Calculations with PBEsol in VASP supply the mean nearest-neighbour distance, formation energy and density of states near the Fermi level of 8 crystals of two elements, and these values make up the table below. The mean atomic mass is given for reference. It is determined by the formula rather than by the calculations.

| crystal | structure | mean nearest-neighbour distance (Å) | formation energy (eV/atom) | mean atomic mass (u) | DOS within 0.2 eV of the Fermi level (states/eV per atom) |
|---|---|---|---|---|---|
| Si4Pb | R3m | 2.404 | 0.27 | 63.91 | 0.148 |
| AuGe2 | fluorite | 2.684 | 0.06 | 114.08 | 0.520 |
| Zn3Ag5 | Pm | 2.710 | -0.04 | 91.94 | 0.275 |
| CuPd | CsCl type | 2.566 | -0.11 | 84.98 | 1.003 |
| IrTe2 | Pnnm | 2.659 | -0.22 | 149.14 | 0.811 |
| Ta2Se | P4/nmm | 2.713 | -0.47 | 146.96 | 0.581 |
| CrP | Pnma | 2.283 | -0.65 | 41.48 | 0.822 |
| ErP2 | P6/mmm | 2.571 | -0.82 | 76.40 | 2.530 |

The density of states near the Fermi level and the formation energy tend to move in opposite directions: where the density of states near the Fermi level is higher, the formation energy is mostly lower. The tendency does not hold in every case. Compare CuPd and Ta2Se: the former has the higher density of states near the Fermi level (1.003 states/eV per atom against 0.581 states/eV per atom), but its formation energy is higher (-0.11 eV/atom against -0.47 eV/atom). The highest formation energy in the table belongs to Si4Pb (0.27 eV/atom), the lowest to ErP2 (-0.82 eV/atom).